### Results for films that contain nickel: mean nearest-neighbour distance and surface energy

In this experiment the mean nearest-neighbour distance and surface energy of 12 films that contain nickel were computed with PET-OMAD-S, and UPET 0.3.1 was used for all runs. The table collects the results.

| crystal | crystal structure | film | mean nearest-neighbour distance (Å) | surface energy (J/m²) |
|---|---|---|---|---|
| BaNiS2(100) | P4/nmm | 4.4 Å | 2.385 | 0.6 |
| MgNiO3(0001) | R-3 | 9.0 Å | 1.887 | 0.8 |
| NiAu3(111) | Cu3Au type | 11.5 Å | 2.731 | 1.2 |
| NiO(101) | P4_2/mmc | 9.7 Å | 1.829 | 1.2 |
| VNiF(11-20) | R3m | 6.6 Å | 2.094 | 1.5 |
| Ni3Sn(100) | Pmmn | 6.3 Å | 2.524 | 1.6 |
| Al4Ni3(001) | C2/m | 13.6 Å | 2.373 | 1.6 |
| HfNi(010) | Cmcm | 19.4 Å | 2.597 | 1.6 |
| Zr2Ni(101) | I4/mcm | 8.2 Å | 2.584 | 1.8 |
| CoNiGe2(010) | Pmc2_1 | 11.9 Å | 2.305 | 2.1 |
| HfNi2Si2(100) | I4/mmm | 3.7 Å | 2.318 | 2.2 |
| CoNiSi2(100) | Pmn2_1 | 9.5 Å | 2.232 | 2.3 |

The surface energy spans from 0.6 J/m² for BaNiS2(100) to 2.3 J/m² for CoNiSi2(100). Between the surface energy and the mean nearest-neighbour distance, no consistent trend can be seen here.